The minimum optical phonon frequency, maximum zone-centre phonon frequency without LO shift and lattice parameter a of 12 crystals of space group Pm-3m are given below. These values come from calculations with SevenNet-l3i5 in SevenNet.

```
crystal  min. optical phonon at Γ (cm⁻¹)  max. phonon at Γ, no LO shift (cm⁻¹)  a (Å)
YC6                              −541.18                                2149.3   4.00
YB6                                49.40                                1359.8   4.10
ScRh3C                            100.47                                 339.3   4.11
Ti3AlN                            171.04                                 507.8   4.13
LaB6                              126.71                                1254.2   4.16
GaW3C                             −55.94                                 505.0   4.16
ErRh3C                             98.78                                 317.4   4.17
Ti3InN4                           135.40                                 599.9   4.38
Ta3NbC4                           103.49                                 530.1   4.49
Cd3SiO                            −79.91                                 365.8   4.56
SiPb3O                           −149.30                                  74.3   5.07
La3InN                             45.92                                 149.7   5.14
```

The maximum zone-centre phonon frequency without LO shift ranges from 74.3 cm⁻¹ for SiPb3O to 2149.3 cm⁻¹ for YC6. So YC6 has the highest value, and SiPb3O has the lowest. Next we compare the lattice parameter a with the maximum zone-centre phonon frequency without LO shift. Crystals with a larger lattice parameter a mostly have a lower maximum zone-centre phonon frequency without LO shift. An example against the trend is Ti3InN4 compared with ScRh3C. With 4.38 Å against 4.11 Å, Ti3InN4 has the larger lattice parameter a. Its maximum zone-centre phonon frequency without LO shift, however, is higher: 599.9 cm⁻¹ against 339.3 cm⁻¹.

Look at the signs of the phonon frequencies in the table. A negative value marks an imaginary frequency. Such a frequency tells us that this form of the structure is not stable.